**Mean nearest-neighbour distance and maximum atomic spin moment across films that contain cobalt, as calculated**

For 8 films that contain cobalt, the mean nearest-neighbour distance and maximum atomic spin moment were calculated with optB88-vdW in SIESTA, and the table gathers the results.

| crystal | crystal structure | film | mean nearest-neighbour distance (Å) | max. spin moment of an atom (μB) |
|---|---|---|---|---|
| Fe2Co3Si4(111) | – | 9 Å, Fe at the surface | 2.29 | 2.812 |
| CoNi(10-10) | R-3m | 4.9 Å | 2.40 | 1.879 |
| CoNiCu(110) | Imm2 | 10.1 Å | 2.45 | 1.705 |
| Co2B(101) | – | 8 Å, B at the surface | 2.09 | 1.167 |
| Co10B3C2(101) | – | 8 Å, C at the surface | 2.03 | 1.119 |
| Co10B3P2(101) | – | 8 Å, P at the surface | 2.10 | 1.111 |
| TiCoCu(001) | – | 9 Å, Co at the surface | 2.39 | 0.622 |
| Co3W2Si4(111) | – | 9 Å, W at the surface | 2.33 | 0.379 |

No clear link between mean nearest-neighbour distance and maximum atomic spin moment emerges from these rows. Across the table, mean nearest-neighbour distances run from 2.03 Å for Co10B3C2(101) to 2.45 Å for CoNiCu(110).